Overview of the band gaps of crystals that contain strontium

I computed the band gaps of 10 crystals that contain strontium at the PBEsol level with GPAW 26.7.0, and the table below summarizes the values. Before these calculations, I relaxed all structures with PBE. The mean atomic mass follows from the formula alone and is not a result of the calculations.

| crystal | structure | band gap (eV) | mean atomic mass (u) |
|---|---|---|---|
| SrMg2Bi2 | P-3m1 | 0.44 | 110.8 |
| SrAg2As2 | I4/mmm | 0.00 | 90.6 |
| SrPd2As2 | I4/mmm | 0.00 | 90.1 |
| BaSrHfNbO6 | F-43m | 0.00 | 59.2 |
| SrZr2PbO6 | P4mm | 3.16 | 57.3 |
| Sr2ZrSnO6 | C2/m | 3.67 | 48.1 |
| Sr2TaAlO6 | P4/mmm | 1.03 | 47.9 |
| K5SrCaP3 | I-4m2 | 0.39 | 41.6 |
| BaSr2Ti3O9 | Cmmm | 1.75 | 40.0 |
| SrCaAl7Ge | P4mm | 0.00 | 38.9 |

I find a mean band gap of 1.92 eV for the 5 crystals that contain oxygen, and 0.17 eV for the rest. The mean atomic masses show no clear dependence on the band gaps in this table.